We calculated the band gaps of 10 crystals that contain caesium with PBE, using Elk, and collected the results in the table below. The mean atomic mass column is derived from the formula alone and is not part of the computed results.

<table>
<tr><th>crystal</th><th>mean atomic mass (u)</th><th>band gap (eV)</th></tr>
<tr><td>Cs2ScInF6 (Fm-3m)</td><td>53.96</td><td>4.18</td></tr>
<tr><td>CsSrF3 (cubic perovskite)</td><td>55.50</td><td>6.21</td></tr>
<tr><td>CsCdF3 (cubic perovskite)</td><td>60.46</td><td>3.26</td></tr>
<tr><td>CsH (CsCl type)</td><td>66.96</td><td>2.61</td></tr>
<tr><td>CsPbF3 (Amm2)</td><td>79.42</td><td>3.12</td></tr>
<tr><td>CsCl (CsCl type)</td><td>84.18</td><td>5.01</td></tr>
<tr><td>CsLuS2 (R-3m)</td><td>93.00</td><td>2.12</td></tr>
<tr><td>CsRbICl (R3m)</td><td>95.18</td><td>3.81</td></tr>
<tr><td>Cs2AgSbBr6 (Fm-3m)</td><td>97.49</td><td>0.88</td></tr>
<tr><td>CsSnBr3 (cubic perovskite)</td><td>98.27</td><td>0.62</td></tr>
</table>

The band gap is largest for CsSrF3 (6.21 eV) and smallest for CsSnBr3 (0.62 eV). As a rule of thumb for this table, the higher the mean atomic mass, the smaller the band gap, although the trend is not strict. For CsCl against CsCdF3 it works the other way: the higher mean atomic mass belongs to CsCl (84.18 u against 60.46 u), but the band gap of CsCl is larger (5.01 eV against 3.26 eV).

Keep in mind that PBE usually gives band gaps smaller than those measured.